### Table of effective hole mass and minimum direct gap for crystals that contain hafnium

All 9 crystals that contain hafnium in the table were run through SIESTA 5.4.2 with revPBE to obtain their effective hole mass and minimum direct gap. Structures were relaxed beforehand with PBEsol.

```
crystal	structure	hole mass (mₑ)	minimum direct gap (eV)
ZrHf3S8	Pmm2	0.369	0.81
HfTiSn2O6	Amm2	0.502	1.98
Hf2SN2	P6_3/mmc	0.423	1.99
HfTiPb2O6	Amm2	0.565	2.32
Hf3Si3N8	R3	1.529	2.83
ZrHfSnPb3O9	Pm	0.796	2.97
HfSi4GeN8	F-43m	1.323	3.31
Sr3HfSnO7	I4mm	1.387	3.44
BaHfAl2O6	I-42m	1.001	3.53
```

Range of minimum direct gap: from 0.81 eV for ZrHf3S8 up to 3.53 eV for BaHfAl2O6. Sorting by minimum direct gap roughly sorts by effective hole mass as well, with a larger minimum direct gap usually meaning a larger effective hole mass. Compared with Hf3Si3N8, BaHfAl2O6 has a larger minimum direct gap, 3.53 eV against 2.83 eV, and nevertheless a smaller effective hole mass, 1.001 mₑ against 1.529 mₑ.